With optB88-vdW in VASP, the volume per atom and density of states at the Fermi level were calculated for 8 crystals of two elements, and the table collects the results.

```
crystal,volume per atom (Å³),DOS at the Fermi level (states/eV per atom)
ZrZn2 (cubic Laves),16.76,1.6
HfNi2 (cubic Laves),13.71,0.6
TaZn2 (cubic Laves),14.89,0.4
MgZn2 (cubic Laves),16.55,0.3
FeNi3 (Cu3Au type),11.03,0.8
TiGe (P6_3/mmc),21.50,0.3
VN (wurtzite),10.71,0.5
HfIr2 (cubic Laves),16.90,0.9
```

Across these crystals, the volume per atom gives no clear indication of the density of states at the Fermi level. Nearly equal in volume per atom (16.76 Å³ and 16.90 Å³), ZrZn2 and HfIr2 differ clearly in density of states at the Fermi level (1.6 states/eV per atom and 0.9 states/eV per atom).